**Calculated defect formation energy and maximum gap near the Fermi level of point defects in crystals that contain silicon**

This table holds 10 point defects in crystals that contain silicon. Its columns give the defect formation energy and maximum gap near the Fermi level. All values came from PBEsol calculations in SIESTA.

| crystal | crystal structure | defect | defect formation energy (eV) | max. gap near the Fermi level (eV) |
|---|---|---|---|---|
| SiGe3N4O2 | P1 | O vacancy (next to 2 Ge), cell of 29 atoms | 2.98 | 2.8 |
| Ge2SiN4 | Cc | Si vacancy, cell of 27 atoms | 10.02 | 1.8 |
| SnSiO4 | Cmmm | O vacancy (next to 2 Si), +1.5% biaxial strain in the (001) plane, cell of 23 atoms | 3.30 | 2.1 |
| SiGeO4 | P2_1 | O vacancy (site 2 of 4), cell of 23 atoms | 2.89 | 3.8 |
| SiC | I-4m2 | Li interstitial, +1% biaxial strain in the (001) plane, cell of 33 atoms | 1.79 | 1.0 |
| Si3Ge3N8 | Pm | N vacancy (site 3 of 8), cell of 27 atoms | 3.46 | 0.9 |
| ZnSiAs2 | I2_12_12_1 | Zn vacancy, −1% biaxial strain in the (100) plane, cell of 31 atoms | 1.69 | 1.1 |
| SiGe2SnO8 | C2 | Ge interstitial, cell of 25 atoms | 0.36 | 1.9 |
| La2Ti2SiO9 | C2/m | La vacancy (7-fold site), cell of 27 atoms | 14.30 | 1.7 |
| Si3Ge | Cm | H interstitial, cell of 25 atoms | 1.36 | 0.3 |

The defect formation energy ranged from 0.36 eV for the Ge interstitial in SiGe2SnO8 to 14.30 eV for the La vacancy in La2Ti2SiO9. No clear pattern connected defect formation energy with maximum gap near the Fermi level among these crystals. The defects carried no charge. Their energies assumed atoms were exchanged with the pure elements.